For 10 point defects in crystals that contain nitrogen, the distance to the site's neighbours and change in volume per atom were calculated with PBEsol in VASP. The results are given below.

```
crystal    crystal structure                                                              defect  mean distance to neighbours (Å)  change in volume (%)
Ga3AlN4                   Pm                                          Si-doped, cell of 32 atoms                           1.7813                  0.04
SiGeN2O                   Cc                                                              25% Ga                           1.8726                  3.84
Ge3N4                 P6_3/m                                                             12.5% O                           1.9414                  3.98
Sc3Al2N5                Immm                                                               20% C                           2.1820                  2.52
Nb2MoN3                P-6m2                                           B-doped, cell of 24 atoms                           2.2176                  0.86
Ti3Nb2N5              I4/mmm                                                               10% P                           2.2286                  5.59
ZrHfN2                P4/mmm  W-doped, −0.8% biaxial strain in the (001) plane, cell of 32 atoms                           2.2326                 −0.60
HfTi2CN2                P3m1                                          Zr-doped, cell of 24 atoms                           2.2500                  0.36
YScAlInN4                 Cm                                           C-doped, cell of 32 atoms                           2.3119                  1.04
TaWCN                   Pmm2                                                              25% Si                           2.3456                  6.14
```

Knowing the change in volume per atom of a crystal here says little about its distance to the site's neighbours.